### Data on point defects in crystals that contain aluminium: maximum atomic spin moment and maximum gap near the Fermi level

This table collects calculated maximum atomic spin moment and maximum gap near the Fermi level for 9 point defects in crystals that contain aluminium, obtained with PBEsol as implemented in SIESTA 5.4.2.

| crystal | crystal structure | defect | max. spin moment of an atom (μB) | max. gap near the Fermi level (eV) |
|---|---|---|---|---|
| AlGaIn2Sb4 | P-4m2 | Ti-doped, cell of 32 atoms | 0.974 | 0.24 |
| InAlN2 | Cm | In vacancy, +1% biaxial strain in the (10-10) plane, cell of 31 atoms | 0.650 | 0.56 |
| Sc5Al2N7 | I-4m2 | 7.14% C | 0.535 | 0.80 |
| Al2O3 | R3m | P-doped, cell of 35 atoms | 0.500 | 1.47 |
| AlN | zinc blende | Al vacancy, cell of 31 atoms | 0.541 | 2.36 |
| GaAl3N4 | P-43m | C-doped, cell of 32 atoms | 0.373 | 2.53 |
| ScAl3O6 | P-3m1 | Sc vacancy, cell of 39 atoms | 0.394 | 4.02 |
| LiAlO2 | R-3m | Al vacancy, cell of 51 atoms | 0.388 | 6.12 |
| K2NaAlF6 | Fm-3m | Zn-doped, cell of 40 atoms | 0.228 | 6.53 |

Of all entries, Ti-doped AlGaIn2Sb4 has the largest maximum atomic spin moment (0.974 μB) and Zn-doped K2NaAlF6 the smallest (0.228 μB). Where the maximum atomic spin moment is larger, the maximum gap near the Fermi level is in most cases smaller. For the Al vacancy in AlN and Sc5Al2N7 with 7.14% C, the tendency is reversed. Although the Al vacancy in AlN has the larger maximum atomic spin moment (0.541 μB against 0.535 μB), its maximum gap near the Fermi level of 2.36 eV is larger than that of Sc5Al2N7 with 7.14% C, 0.80 eV.